For 11 crystals of space group P3m1 we calculated the maximum atomic spin moment and density of states near the Fermi level with LDA (VWN), using FLEUR MaX-R8.1. The results are collected in the table below. All calculations were carried out on structures relaxed beforehand with PBE+D3(BJ). Mean atomic masses were computed from the chemical formulae and do not depend on the calculations.

```
crystal    mean atomic mass (u)  max. spin moment of an atom (μB)  DOS within 0.2 eV of the Fermi level (states/eV per atom)
VSnSe2S2                   65.3                              1.07                                                      0.391
VWSe3S                     84.0                              0.54                                                      0.410
VMoTe3S                    93.6                              0.38                                                      0.583
TiVSeS3                    45.7                              0.29                                                      0.605
NbVTeS3                    61.3                              0.52                                                      0.728
TaReSe2S2                  98.2                              0.00                                                      0.730
NbReSe3S                   91.3                              0.00                                                      0.731
V2Se3S                     61.8                              0.48                                                      0.792
Re2TeS3                    99.4                              0.19                                                      0.798
Re2TeSe3                  122.8                              0.00                                                      0.847
VAsBr                      68.6                              0.00                                                      1.058
```

A similar density of states near the Fermi level does not imply a similar maximum atomic spin moment: NbVTeS3 and TaReSe2S2, at 0.728 states/eV per atom and 0.730 states/eV per atom, have maximum atomic spin moments of 0.52 μB and 0.00 μB respectively. Crystals with a higher density of states near the Fermi level generally have a smaller maximum atomic spin moment. This tendency is not without exceptions. Re2TeS3 has a higher density of states near the Fermi level than TaReSe2S2 (0.798 states/eV per atom against 0.730 states/eV per atom), yet its maximum atomic spin moment is larger (0.19 μB against 0.00 μB).